# Mean nearest-neighbour distance and surface energy across films that contain selenium

In this section we look at 13 films that contain selenium, whose mean nearest-neighbour distance and surface energy were calculated with PET-OMAD-S in UPET and are given in the table below.

| crystal | crystal structure | film | mean nearest-neighbour distance (Å) | surface energy (J/m²) |
|---|---|---|---|---|
| LiInSe2(010) | Pna2_1 | 8.4 Å | 2.5113 | 0.395 |
| GePbSeS(100) | Pmn2_1 | 8.1 Å | 2.5805 | 0.292 |
| AlAgSe2(110) | I-42d | 8.4 Å | 2.4108 | 0.375 |
| CdSe(001) | rock salt | 11.5 Å | 2.7402 | 0.283 |
| SbSe3(100) | P4/mmm | 11.6 Å | 2.6725 | 0.149 |
| ZnCd3Se2S2(010) | Cm | 10.3 Å | 2.4293 | 0.337 |
| Zn2TeSe(11-20) | P3m1 | 6.1 Å | 2.4418 | 0.293 |
| ZnCd2Se3(100) | I-4m2 | 8.5 Å | 2.4992 | 0.341 |
| Mg2GeSe3(11-20) | P-3m1 | 5.9 Å | 2.6582 | 0.801 |
| Cd5Se2S3(11-20) | R3m | 6.4 Å | 2.4963 | 0.406 |
| Mg2SeS(11-20) | P3m1 | 8.3 Å | 2.4292 | 0.487 |
| GeSnTeSe(11-20) | R3m | 6.3 Å | 2.6632 | 0.485 |
| PtTeSe(10-10) | P-3m1 | 10.2 Å | 2.5706 | 0.652 |

The mean nearest-neighbour distance ranges from 2.4108 Å for AlAgSe2(110) up to 2.7402 Å for CdSe(001). The surface energy does not appear to follow the mean nearest-neighbour distance in any clear way across this table.